Crystals that contain chlorine compared by effective hole mass, formation energy, effective electron mass and density

Calculations with PBEsol in Quantum ESPRESSO give the effective hole mass, formation energy, effective electron mass and density shown here. The set holds 9 crystals that contain chlorine.

<table>
<tr><th>crystal</th><th>hole mass (mₑ)</th><th>formation energy (eV/atom)</th><th>electron mass (mₑ)</th><th>density (g/cm³)</th></tr>
<tr><td>Rb4HCl3 (I4/mmm)</td><td>2.379</td><td>−1.53</td><td>0.8</td><td>2.79</td></tr>
<tr><td>CaH12Cl2O6 (P321)</td><td>1.746</td><td>−1.31</td><td>0.5</td><td>1.79</td></tr>
<tr><td>Ca2Cl2O (Cmmm)</td><td>1.342</td><td>−2.51</td><td>0.9</td><td>2.75</td></tr>
<tr><td>NaCl (rock salt)</td><td>1.253</td><td>−1.85</td><td>0.4</td><td>2.20</td></tr>
<tr><td>NaCu3Ag2Cl6 (P31m)</td><td>0.929</td><td>−0.62</td><td>0.2</td><td>4.09</td></tr>
<tr><td>Na4I3Cl (Pm-3m)</td><td>0.803</td><td>−1.49</td><td>0.3</td><td>3.44</td></tr>
<tr><td>CsSr2AsCl2 (P-6m2)</td><td>0.687</td><td>−1.72</td><td>0.3</td><td>3.80</td></tr>
<tr><td>NaAgCl2 (P4/mmm)</td><td>0.651</td><td>−1.14</td><td>0.3</td><td>4.02</td></tr>
<tr><td>Cd4P6ICl (C2)</td><td>0.507</td><td>−0.33</td><td>0.3</td><td>4.86</td></tr>
</table>

Look at formation energy and density side by side. A higher formation energy usually comes with a higher density. Take CaH12Cl2O6 and CsSr2AsCl2. CaH12Cl2O6 has the higher formation energy, −1.31 eV/atom against −1.72 eV/atom. But its density is lower, 1.79 g/cm³ against 3.80 g/cm³. Of all the crystals here, Cd4P6ICl has the highest formation energy. Its value is −0.33 eV/atom. The lowest formation energy is that of Ca2Cl2O, −2.51 eV/atom.